**Surface energy, electron affinity and band gap of films that contain oxygen**

Below are calculated values of the surface energy, electron affinity and band gap for 15 films that contain oxygen, obtained with r2SCAN in VASP.

| crystal | crystal structure | film | surface energy (J/m²) | electron affinity (eV) | band gap (eV) |
|---|---|---|---|---|---|
| Ta2O5(010) | Pmmn | 13.0 Å | 0.8 | 4.4 | 1.4 |
| LiNbO3(001) | C2/c | 9.8 Å | 2.3 | 3.3 | 3.2 |
| HfO2(100) | P4_2/nmc | 3.5 Å | 1.1 | 2.0 | 4.5 |
| BiVO4(001) | I4_1/a | 8.7 Å | 0.5 | 5.2 | 2.2 |
| Zn3SO2(110) | Cmc2_1 | 10.2 Å | 0.7 | 4.4 | 2.2 |
| SrHfO3(100) | Pnma | 5.8 Å | 1.3 | 1.4 | 3.7 |
| IrO2(110) | I4_1/amd | 5.5 Å | 1.7 | 5.5 | 0.3 |
| ThHfSi2O8(100) | I-4m2 | 3.4 Å | 1.0 | 3.0 | 4.2 |
| ScGaO3(001) | Pnma | 5.0 Å | 1.6 | 3.3 | 3.4 |
| TiWO5(100) | Pmn2_1 | 7.6 Å | 0.6 | 4.8 | 2.6 |
| NaNiO2(100) | C2/m | 10.1 Å | 1.3 | 5.6 | 0.2 |
| MgZnO2(11-20) | R3m | 4.8 Å | 1.4 | 3.2 | 2.4 |
| YClO(100) | P4/nmm | 5.8 Å | 1.0 | 1.8 | 4.4 |
| NaReO4(001) | I4_1/a | 8.7 Å | 0.2 | 4.6 | 3.9 |
| TaAlO4(100) | C2/m | 11.6 Å | 1.7 | 3.5 | 4.4 |

At one end of the range sits HfO2(100), whose band gap is 4.5 eV, and at the other end sits NaNiO2(100), with 0.2 eV. On the whole, crystals with a larger electron affinity tend to have a smaller band gap, although the trend is not without exceptions. NaReO4(001) and MgZnO2(11-20) go against this tendency: with an electron affinity of 4.6 eV, NaReO4(001) exceeds MgZnO2(11-20) (3.2 eV) in this respect, yet its band gap, 3.9 eV, is larger than that of MgZnO2(11-20), 2.4 eV. The mean band gap is 4.1 eV among the 3 crystals that contain hafnium and 2.6 eV among those that do not.